### Computed formation energy and density for crystals of four elements

For 11 crystals of four elements, we calculated the formation energy and density with PBE+D3(BJ), using VASP 6.6.1, and the results are collected in the table below. Unlike the other columns, the mean atomic mass comes from the formula rather than from the calculations.

```
crystal,structure,formation energy (eV/atom),mean atomic mass (u),density (g/cm³)
InB7PN7,Imm2,0.0969,19.97,3.04
Bi5AsTe5Se4,P3m1,-0.2438,138.25,7.67
ZrHf3TeSe7,Cm,-1.2731,108.92,7.27
AsPTe2Se,R3m,0.0105,88.01,6.01
Cs2Zn3N2O,P6/mmm,0.0535,63.25,3.60
ReW3Se4S4,P3m1,-0.6123,98.49,8.86
Mg3Ga2Cl2O5,I4/mmm,-1.8632,30.27,3.76
Nb2Mo2TeSe7,P3m1,-0.7003,88.18,6.99
GaCuIBr3,Cm,-0.6697,83.31,5.18
YAgH4O4,P2/m,-1.4866,26.48,4.15
PtSnSe3S,Pm,-0.4073,97.13,7.40
```

As a rule, though not without exceptions, a higher mean atomic mass goes along with a higher density in this set. An exception is Cs2Zn3N2O: its mean atomic mass is higher than that of YAgH4O4 (63.25 u against 26.48 u), yet its density is lower (3.60 g/cm³ against 4.15 g/cm³). The atoms of Cs2Zn3N2O take up more space than those of YAgH4O4, at 29.2 Å³ compared with 10.6 Å³, and this outweighs their greater mass, making Cs2Zn3N2O the less dense crystal. The 6 crystals that contain selenium have a mean density of 7.37 g/cm³, while the others average 3.95 g/cm³. Among these crystals, ReW3Se4S4 has the highest density at 8.86 g/cm³, while InB7PN7 has the lowest at 3.04 g/cm³.